Calculated defect formation energy and gap between filled and empty levels for point defects in crystals that contain lead

For 12 point defects in crystals that contain lead, defect formation energy and gap between filled and empty levels were calculated with PBEsol using Quantum ESPRESSO 7.5 and are tabulated below.

```
crystal    crystal structure                                                                 defect  defect formation energy (eV)  gap between filled and empty levels (eV)
SnPb2Se3               P-3m1                                           Sn vacancy, cell of 23 atoms                          1.55                                      0.00
Pb4TeSe2S               Pmm2                                     Te-on-S antisite, cell of 32 atoms                          0.25                                      0.04
ZrPbS2F2                   –                             Pb-on-Zr antisite, sheet, cell of 24 atoms                          5.90                                      0.00
ScTaPb2O6               Amm2              O vacancy (next to 1 Pb, 1 Sc and 1 Ta), cell of 29 atoms                          5.19                                      0.88
Pb2SeS                  P3m1                                     Se-on-S antisite, cell of 36 atoms                         -0.01                                      1.02
HfTiPb2O6               P4mm                             O vacancy (next to 2 Hf), cell of 29 atoms                          5.20                                      0.84
PbTiO3                  P4mm                                       H interstitial, cell of 31 atoms                          1.23                                      0.00
Au2Pb               I4_1/amd  Pb vacancy, −0.8% biaxial strain in the (001) plane, cell of 23 atoms                          0.98                                      0.00
SnPbTe2                 R-3m                                      Pb interstitial, cell of 29 atoms                          2.19                                      0.03
SnPb2S3                P-3m1                      Sn-on-S antisite (next to 6 Pb), cell of 24 atoms                          2.79                                      0.00
ZrTiPb2O6               Pmm2                             O vacancy (next to 2 Zr), cell of 29 atoms                          5.19                                      0.66
BaTi2PbO6               I4mm                                      Li interstitial, cell of 31 atoms                          0.02                                      0.00
```

The highest defect formation energy belongs to the Pb-on-Zr antisite in ZrPbS2F2, at 5.90 eV. The lowest defect formation energy belongs to the Se-on-S antisite in Pb2SeS, at -0.01 eV. Across the table, defect formation energy and gap between filled and empty levels vary without a clear relation. Averaged over the 3 crystals that contain selenium, the defect formation energy is 0.60 eV. Over the others it is 3.19 eV. Only neutral defects are considered, and atoms are exchanged with the pure elements.